## Table of maximum shift of a host atom, outward shift of the neighbours and density of states near the Fermi level for a set of tin vacancies

The following table gives calculated values for 7 tin vacancies. The maximum shift of a host atom, outward shift of the neighbours and density of states near the Fermi level were computed with r2SCAN+D3(BJ), and all runs were performed with VASP 6.6.1.

```
crystal   crystal structure                                      defect  max. shift of a host atom (Å)  mean outward shift of neighbours (Å)  DOS within 0.4 eV of the Fermi level (states/eV per atom)
PtSnSe3S               P3m1                Sn vacancy, cell of 23 atoms                          0.160                                   0.0                                                       0.52
TiSn2Se6               C2/m                Sn vacancy, cell of 26 atoms                          1.228                                   0.1                                                       0.17
TaSnS4                P-3m1                Sn vacancy, cell of 23 atoms                          0.021                                   0.0                                                       0.63
Pt2SnSe6              P-3m1                Sn vacancy, cell of 35 atoms                          0.258                                   0.0                                                       0.38
CdSn5O6                Pmm2  Sn vacancy (site 3 of 3), cell of 23 atoms                          0.263                                   0.2                                                       0.14
NbSnSe4               P-3m1                Sn vacancy, cell of 23 atoms                          0.032                                   0.0                                                       0.67
TaSnSe4                P2/m                Sn vacancy, cell of 23 atoms                          0.216                                   0.0                                                       0.23
```

Where the density of states near the Fermi level is higher, the maximum shift of a host atom is usually smaller. This does not hold for the Sn vacancy in TiSn2Se6 and the Sn vacancy in CdSn5O6. The density of states near the Fermi level is 0.17 states/eV per atom for the Sn vacancy in TiSn2Se6 and 0.14 states/eV per atom for the Sn vacancy in CdSn5O6, while the maximum shift of a host atom is 1.228 Å and 0.263 Å, so the maximum shift of a host atom of the Sn vacancy in TiSn2Se6 is larger. Of the crystals in the table, the Sn vacancy in NbSnSe4 has the highest density of states near the Fermi level, at 0.67 states/eV per atom, and the Sn vacancy in CdSn5O6 the lowest, at 0.14 states/eV per atom.